### Computed minimum direct gaps of crystals that contain gallium

Here we list minimum direct gaps for 7 crystals that contain gallium. The calculations used RPBE and were run in PySCF. The structures used here come from an earlier relaxation with PBE. The mean atomic mass is given by the formula of each crystal. It is not a result of the calculations.

| crystal | mean atomic mass (u) | minimum direct gap (eV) |
|---|---|---|
| Al2GaN3 (Cmc2_1) | 28 | 3.33 |
| Al4GaInSb6 (P3m1) | 85 | 0.23 |
| GaP (wurtzite) | 50 | 1.37 |
| Al3Ga2InN6 (P3m1) | 35 | 1.36 |
| GaN (rock salt) | 42 | 2.45 |
| YScGaN3 (P3m1) | 41 | 1.89 |
| YAl3Ga2N6 (P3m1) | 33 | 2.51 |

Crystals with a higher mean atomic mass mostly have a smaller minimum direct gap. There are exceptions. One exception is GaN. It has a higher mean atomic mass than Al3Ga2InN6 (42 u against 35 u), but its minimum direct gap is larger (2.45 eV against 1.36 eV). Among these crystals, the minimum direct gap of Al2GaN3 is largest, at 3.33 eV. The minimum direct gap of Al4GaInSb6 is smallest, at 0.23 eV.